# Crystals of three elements: elastic constant C12, Debye temperature and density

The table lists the elastic constant C12, Debye temperature and density of 13 crystals of three elements, calculated with PET-MAD-S 1.6 in UPET.

```
crystal                    C12 (GPa)  elastic Debye temperature (K)  density (g/cm³)
KScTe2 (R-3m)                      9                         241.18              4.3
CaIF (P4/nmm)                     13                         245.80              4.3
TaVSi (P3m1)                     125                         260.54              9.2
GaCuSe2 (P-4m2)                   32                         270.64              5.5
Lu2ScGa9 (P-3m1)                  37                         324.80              8.0
Mg3Se2S (P-3m1)                   38                         439.97              3.7
TiSnC2 (P-4m2)                    65                         453.38              5.4
Hf2Ta3C5 (I4/mmm)                209                         487.17             13.7
SrMoO3 (cubic perovskite)        103                         508.05              6.1
TaVC2 (P-6)                      205                         527.29              9.8
Zr3TaC4 (Pm-3m)                   80                         615.39              8.3
TiNbN2 (P4/nmm)                  264                         649.94              6.9
MgSiN2 (P3m1)                     99                         839.76              3.1
```

Crystals with a higher Debye temperature tend to have a higher elastic constant C12 as well. TiSnC2 runs against this trend: its Debye temperature is higher than that of TaVSi (453.38 K against 260.54 K), yet its elastic constant C12, at 65 GPa, is lower than the 125 GPa of TaVSi. For the 4 crystals that contain tantalum, the mean elastic constant C12 is 155 GPa, compared with 73 GPa for all other entries. In this set, the elastic constant C12 is highest for TiNbN2 (264 GPa) and lowest for KScTe2 (9 GPa).